Computed longitudinal speed of sound, density and transverse speed of sound for crystals that contain selenium

In this section I turn to 8 crystals that contain selenium. Their longitudinal speed of sound, density and transverse speed of sound, as listed below, come from calculations with LDA that I carried out in CP2K.

\begin{tabular}{lrrrr}
\hline
crystal & structure & longitudinal speed of sound (km/s) & density (g/cm³) & transverse speed of sound (km/s) \\
\hline
Ca4Te3Se & Pm-3m & 4.4 & 4.5 & 2.631 \\
Sn4TeSe2S & Pmmm & 3.9 & 6.3 & 2.120 \\
In2CuAsSe2 & I-4m2 & 4.1 & 5.8 & 2.065 \\
ZnCdTeSe & Pmm2 & 3.8 & 5.8 & 1.883 \\
ZnCd2Se3 & P3m1 & 3.9 & 5.7 & 1.851 \\
CuAgHgSnSe4 & I-4 & 3.6 & 6.7 & 1.665 \\
GeBi2Se4 & R-3m & 3.2 & 7.9 & 1.532 \\
HgSe & wurtzite & 3.0 & 8.2 & 1.329 \\
\hline
\end{tabular}

Of the crystals in the table, HgSe has the highest density, 8.2 g/cm³, and Ca4Te3Se the lowest, 4.5 g/cm³. On the whole, crystals with a higher density have a lower longitudinal speed of sound, although there are exceptions. A counterexample: Sn4TeSe2S (density 6.3 g/cm³, longitudinal speed of sound 3.9 km/s) and ZnCdTeSe (density 5.8 g/cm³, longitudinal speed of sound 3.8 km/s). The density of Sn4TeSe2S is higher, yet its longitudinal speed of sound is higher. If I take only the 3 crystals that contain tellurium, the mean density comes to 5.5 g/cm³. The remaining crystals give a mean of 6.9 g/cm³.